Overview of electronic permittivity and effective hole mass in crystals that contain nitrogen

For 7 crystals that contain nitrogen, the electronic permittivity and effective hole mass were calculated with r2SCAN using the unnamed plane-wave code, and the results are given below. These calculations start from structures relaxed with another method, PBEsol.

| crystal | structure | electronic relative permittivity | hole mass (mₑ) |
|---|---|---|---|
| ZrSi3Ge2N8 | Pm | 4.84 | 1.39 |
| Sc2Al3GaN6 | C2/m | 6.72 | 0.52 |
| Si3N4 | P31c | 4.03 | 1.39 |
| Mg3Si2GeP3N3 | P31m | 6.67 | 0.40 |
| Sc3GaN4 | C2/m | 8.71 | 0.49 |
| Mg3SiGe2P3N3 | P31m | 6.94 | 0.37 |
| MgGeN2 | R-3m | 5.78 | 0.68 |

The electronic permittivity generally runs against the effective hole mass: a larger effective hole mass mostly comes with a lower electronic permittivity. The tendency does not hold for Sc2Al3GaN6 and Mg3Si2GeP3N3. With 0.52 mₑ against 0.40 mₑ, Sc2Al3GaN6 leads in effective hole mass, while its electronic permittivity of 6.72 is higher than the 6.67 of Mg3Si2GeP3N3. For the 3 crystals that contain magnesium, the mean effective hole mass comes to 0.48 mₑ. The remaining crystals average 0.95 mₑ.